For 10 crystals of two elements, the elastic constant C13, minimum direct gap, elastic constant C11 and elastic constant C12 were calculated with AM05 using SIESTA, and the values are given below.

| crystal | structure | C13 (GPa) | minimum direct gap (eV) | C11 (GPa) | C12 (GPa) |
|---|---|---|---|---|---|
| AlN | wurtzite | 104.69 | 4.235 | 376.23 | 134.38 |
| ZrO2 | P4_2/nmc | 73.97 | 4.015 | 378.37 | 219.80 |
| La2O3 | P-3m1 | 82.68 | 3.982 | 217.00 | 119.16 |
| HfO2 | rutile | 155.75 | 3.832 | 283.78 | 199.75 |
| WN2 | P6_3/mmc | 219.60 | 1.792 | 610.26 | 196.83 |
| AlSb | wurtzite | 25.69 | 1.059 | 96.28 | 35.80 |
| GeO2 | rutile | 155.65 | 0.926 | 244.34 | 174.57 |
| CdTe | wurtzite | 23.87 | 0.775 | 54.60 | 29.69 |
| InP | wurtzite | 33.92 | 0.688 | 110.26 | 45.74 |
| Si3Sn | P-4m2 | 50.01 | 0.483 | 142.88 | 27.65 |

Of all entries, WN2 has the highest elastic constant C13, at 219.60 GPa, while CdTe has the lowest, at 23.87 GPa. A tendency is seen for the elastic constant C11 to rise with the elastic constant C13: a higher elastic constant C13 mostly goes with a higher elastic constant C11. One exception is given by GeO2, whose elastic constant C13 (155.65 GPa) is higher than that of ZrO2 (73.97 GPa) while its elastic constant C11 (244.34 GPa) is lower than that of ZrO2 (378.37 GPa).